### Table of Poisson's ratio, transverse speed of sound and elastic constant C33 for crystals of space group P3m1 that contain silver

For 13 crystals of space group P3m1 that contain silver, the Poisson's ratio, transverse speed of sound and elastic constant C33 were calculated with SevenNet-0 in SevenNet 0.13.0 and are given in the table.

```
crystal    Poisson's ratio  transverse speed of sound (km/s)  C33 (GPa)
Ti2CuAg             0.4257                             1.585     193.88
NiAg2Pt             0.3870                             1.677     181.28
Ag2AuSn             0.4553                             0.757     112.96
Al3CuAg             0.4574                             1.270     113.76
AgRh2Ru             0.4057                             1.949     284.62
CuAgCl2             0.4218                             1.267      76.74
Al3NiAg             0.3922                             2.231     145.10
AlCoAg              0.4093                             1.821     225.05
InAg2Au             0.4401                             0.900     128.00
LiGa2AgO4           0.3822                             2.107     145.00
AgPt2Ru             0.4153                             1.523     263.61
MgAg                0.3582                             1.757      97.28
CuAg2Sn             0.4259                             1.193     122.71
```

The highest Poisson's ratio in the table is found for Al3CuAg (0.4574), the lowest for MgAg (0.3582). A tendency is seen for the transverse speed of sound to be lower in crystals whose Poisson's ratio is higher. An exception is Al3NiAg: its Poisson's ratio is higher than that of MgAg (0.3922 against 0.3582), yet its transverse speed of sound is higher (2.231 km/s against 1.757 km/s). Crystals that contain copper, 4 in number, have a mean Poisson's ratio of 0.4327. For the others the mean is 0.4050.